**Calculated minimum direct gap and ionisation energy for films that contain oxygen**

The minimum direct gap and ionisation energy shown for these 10 films that contain oxygen come from LDA calculations run in Quantum ESPRESSO.

\begin{tabular}{lrrrr}
\hline
crystal & crystal structure & film & minimum direct gap (eV) & ionisation energy (eV) \\
\hline
MgSiO3(001) & Pnma & 4.8 Å & 3.576 & 6.3 \\
GeO2(0001) & P3\_221 & 9.4 Å & 3.014 & 8.4 \\
YAlO3(11-20) & P3m1 & 9.9 Å & 2.858 & 5.0 \\
MgTi2O5(001) & Cmcm & 9.9 Å & 2.646 & 6.4 \\
Li3Zn2SbO6(010) & C2/m & 4.5 Å & 2.355 & 5.8 \\
GaInO3(0001) & R-3 & 18.6 Å & 1.854 & 6.5 \\
InHO2(100) & Pmn2\_1 & 8.1 Å & 1.646 & 6.5 \\
In2O3(0001) & R-3c & 9.6 Å & 1.486 & 6.7 \\
V2O5(010) & Pmmn & 11.6 Å & 1.290 & 6.5 \\
Ag2O(111) & Pn-3m & 10.7 Å & 0.440 & 5.3 \\
\hline
\end{tabular}

In this table, the minimum direct gap and the ionisation energy show no clear relation. Of the crystals listed, GeO2(0001) has the highest ionisation energy, at 8.4 eV, and YAlO3(11-20) the lowest, at 5.0 eV.